Mean nearest-neighbour distance and transverse speed of sound for a set of crystals of space group Pmm2

I calculated the mean nearest-neighbour distance and transverse speed of sound of 9 crystals of space group Pmm2 with PET-OMat-S+D3(BJ), using UPET, and collected the results in the table below. The mean atomic mass follows from the chemical formula alone, so it is not a computed result.

| crystal | mean atomic mass (u) | mean nearest-neighbour distance (Å) | transverse speed of sound (km/s) |
|---|---|---|---|
| YSc2InN4 | 44 | 2.26 | 4.5 |
| YScIn2N4 | 52 | 2.30 | 3.8 |
| AlGaSbP | 62 | 2.46 | 2.9 |
| In3AsP2 | 80 | 2.57 | 2.4 |
| Zn3CdO4 | 47 | 2.01 | 2.4 |
| Al5Sb3Te3 | 80 | 2.62 | 2.2 |
| YAgTeS | 89 | 2.66 | 2.1 |
| Zn8Te7Se | 93 | 2.59 | 1.9 |
| Cd4Te2SeS | 102 | 2.65 | 1.5 |

Crystals with a higher mean atomic mass mostly have a lower transverse speed of sound. Compare AlGaSbP with Zn3CdO4. With 62 u against 47 u, AlGaSbP has a higher mean atomic mass, yet its transverse speed of sound of 2.9 km/s is higher than the 2.4 km/s of Zn3CdO4. The transverse speed of sound ranges from 1.5 km/s for Cd4Te2SeS up to 4.5 km/s for YSc2InN4.